## Calculated values of elastic constant C11 and lattice parameter c across crystals of space group I4/m that contain nitrogen

This table collects the calculated elastic constant C11 and lattice parameter c of 10 crystals of space group I4/m that contain nitrogen. MACE serves for all calculations, which use MACE-MPA-0.

```
crystal	C11 (GPa)	c (Å)
ZrW4N5	294.2	4.344
Sc4GaN5	355.7	4.484
Sc4InN5	356.3	4.548
Sc4AlN5	405.4	4.458
Zr5CN4	463.0	4.616
Zr4HfN5	464.7	4.595
ZrTi4N5	466.6	4.342
ScHf4N5	489.8	4.524
Hf5CN4	523.6	4.540
Ti5CN4	550.9	4.246
```

Of all entries, Zr5CN4 shows the largest lattice parameter c, at 4.616 Å, while Ti5CN4 shows the smallest lattice parameter c, at 4.246 Å. The lattice parameter c and the elastic constant C11 show no clear relation in this table.